**Crystals of three elements compared by band gap on the k-point mesh and net spin moment per atom**

This table holds band gap on the k-point mesh and net spin moment per atom for 9 crystals of three elements. The values come from PBE+U calculations run in VASP. A gap below 0.1 eV counts as zero. The mean atomic mass is not a result of the calculations. It follows directly from the formula.

| crystal | mean atomic mass (u) | gap on the k-point mesh (eV) | net moment per atom (μB) |
|---|---|---|---|
| Na4CoO3 (Cc) | 24.9 | 1.5 | 0.00 |
| CsFe2F7 (I4/mcm) | 37.8 | 4.0 | 0.00 |
| Cr2Te2O9 (Fdd2) | 38.7 | 1.4 | 0.15 |
| Cr2Sb2O7 (Fd-3m) | 41.8 | 0.0 | 0.73 |
| SrNi2O3 (Pmmn) | 42.2 | 1.8 | 0.00 |
| Cs3V2F9 (P6_3/mmc) | 48.0 | 2.3 | 0.29 |
| Gd2Mn12Co5 (R-3m) | 66.8 | 0.0 | 0.22 |
| EuIn6Ni7 (Ibam) | 89.4 | 0.0 | 0.51 |
| EuCrSb3 (Pbcm) | 113.8 | 0.0 | 1.01 |

There is a tendency for the net spin moment per atom to be larger in crystals whose mean atomic mass is higher. The tendency does not hold for Gd2Mn12Co5 and Cr2Sb2O7. The mean atomic mass of Gd2Mn12Co5 is higher, at 66.8 u against 41.8 u, but its net spin moment per atom is smaller: 0.22 μB against 0.73 μB.